### Crystals that contain indium, calculated density, mean nearest-neighbour distance and formation energy

In the table below, 12 crystals that contain indium are listed together with their density, mean nearest-neighbour distance and formation energy, which were calculated with TPSS using VASP. It should be noted that the mean atomic mass is taken from the formula rather than from the calculations.

```
crystal        structure  density (g/cm³)  mean nearest-neighbour distance (Å)  mean atomic mass (u)  formation energy (eV/atom)
In2TeSe           P4/mmm            6.940                                 3.19                 109.1                      -0.193
Nb3In              Pm-3n            8.714                                 2.73                  98.4                      -0.006
Zr10AlIn6Sn        P-31m            7.367                                 2.90                  97.0                      -0.375
KIn3               Fm-3m            5.561                                 3.34                  95.9                       0.015
In5Ni4Cu            P4/m            9.419                                 2.69                  87.2                      -0.089
TiIn                Pmma            7.141                                 2.89                  81.3                      -0.132
Sc2GaInSe6         P-6m2            4.765                                 2.65                  74.8                      -0.976
V2In              I4/mmm            7.600                                 2.62                  72.2                       0.033
In2S3                 Cc            3.921                                 2.48                  65.2                      -0.559
InN          zinc blende            6.676                                 2.18                  64.4                       0.105
GaIn2N3               Cm            6.553                                 2.05                  56.9                      -0.063
Sc5InN6            P-6m2            4.246                                 2.16                  35.3                      -1.517
```

Crystals with a higher mean atomic mass mostly have a larger mean nearest-neighbour distance as well. This does not hold for Nb3In and KIn3. The mean atomic mass of Nb3In is higher (98.4 u against 95.9 u), but its mean nearest-neighbour distance is smaller (2.73 Å against 3.34 Å). The smallest mean nearest-neighbour distance is obtained for GaIn2N3, with 2.05 Å, and the largest for KIn3, with 3.34 Å.